With PBEsol in VASP 6.6.1, the outward shift of the neighbours and maximum gap near the Fermi level were calculated for 7 point defects in crystals that contain tin, and the table collects the results.

```
crystal    crystal structure                                                     defect  mean outward shift of neighbours (Å)  max. gap near the Fermi level (eV)
TiGe2SnO8               Cmmm        O vacancy (next to 2 Ge and 1 Ti), cell of 23 atoms                                 0.011                               0.259
Sn4Se3S5                 R3m  S-on-Sn antisite (next to 3 S and 3 Se), cell of 24 atoms                                -0.126                               0.531
SiGeSn2O8                 Pm                  O vacancy (site 2 of 8), cell of 47 atoms                                 0.039                               1.042
SnS2                       –                  S-on-Sn antisite, sheet, cell of 36 atoms                                -0.124                               1.435
Mg2SiSnO6                 R3          Si-on-Mg antisite (site 2 of 2), cell of 40 atoms                                 0.074                               2.058
TiSn3O8                 Cmmm                 Sn vacancy (site 2 of 2), cell of 23 atoms                                 0.146                               2.404
Si3SnO8                   C2                  O vacancy (site 2 of 4), cell of 23 atoms                                -0.323                               3.257
```

No evident pattern links the outward shift of the neighbours to the maximum gap near the Fermi level among these crystals. The 3 crystals that contain silicon have a mean maximum gap near the Fermi level of 2.119 eV, the others one of 1.157 eV.